**Electron affinity, ionisation energy and mean nearest-neighbour distance of films with (100) faces**

CP2K was used with LDA for all entries. The table holds electron affinity, ionisation energy and mean nearest-neighbour distance. It covers 16 films with (100) faces.

```
crystal          crystal structure                     film  electron affinity (eV)  ionisation energy (eV)  mean nearest-neighbour distance (Å)
RbPC2N2(100)                     –    9 Å, P at the surface                    2.38                   5.264                                1.551
Al2O3(100)                    C2/m                   17.4 Å                    2.50                   7.045                                1.772
CaZnBiF(100)                P4/nmm                    8.4 Å                    2.78                   2.919                                2.427
MgGe3SnO8(100)                   –  10 Å, Sn at the surface                    2.99                   6.387                                1.889
BSbO4(100)                     I-4                    4.8 Å                    3.17                   6.432                                1.496
GePbTe2(100)                     –  12 Å, Pb at the surface                    3.60                   4.210                                2.881
Sc2AlN3(100)                  C2/m                    9.2 Å                    3.72                   4.340                                2.028
Si2Ge2SnC(100)                Imm2                    3.6 Å                    4.06                   4.990                                2.100
ZrO2(100)                   Pca2_1                    5.3 Å                    4.09                   7.756                                1.993
AlGaO3(100)                   C2/m                   11.8 Å                    4.11                   7.450                                1.793
ZnCd4Se2S3(100)               Imm2                    6.2 Å                    4.20                   5.907                                2.417
Ga2O3(100)                    C2/m                   12.1 Å                    5.19                   7.384                                1.859
TiO2(100)                        –   14 Å, O at the surface                    5.71                   7.808                                1.855
HgSO4(100)                  Pmn2_1                    6.6 Å                    6.11                   7.723                                1.608
TiSiO4(100)                   Cmmm                   12.5 Å                    6.79                   7.892                                1.768
SnSiO4(100)                 Pmn2_1                    4.4 Å                    7.16                   7.244                                1.723
```

The top value of the ionisation energy belongs to TiSiO4(100): 7.892 eV. The bottom value belongs to CaZnBiF(100): 2.919 eV. There is a trend here. Where the electron affinity is larger, the ionisation energy is mostly higher as well. Sc2AlN3(100) and Al2O3(100) break this trend. Sc2AlN3(100) has the larger electron affinity of the two, 3.72 eV against 2.50 eV. Yet its ionisation energy is lower: 4.340 eV against 7.045 eV. Compare Si2Ge2SnC(100) with AlGaO3(100). The electron affinity is almost equal, 4.06 eV against 4.11 eV. The ionisation energy is not: 4.990 eV against 7.450 eV. Group the crystals by whether they contain oxygen. The 10 that do average 7.312 eV in ionisation energy. The others average 4.605 eV.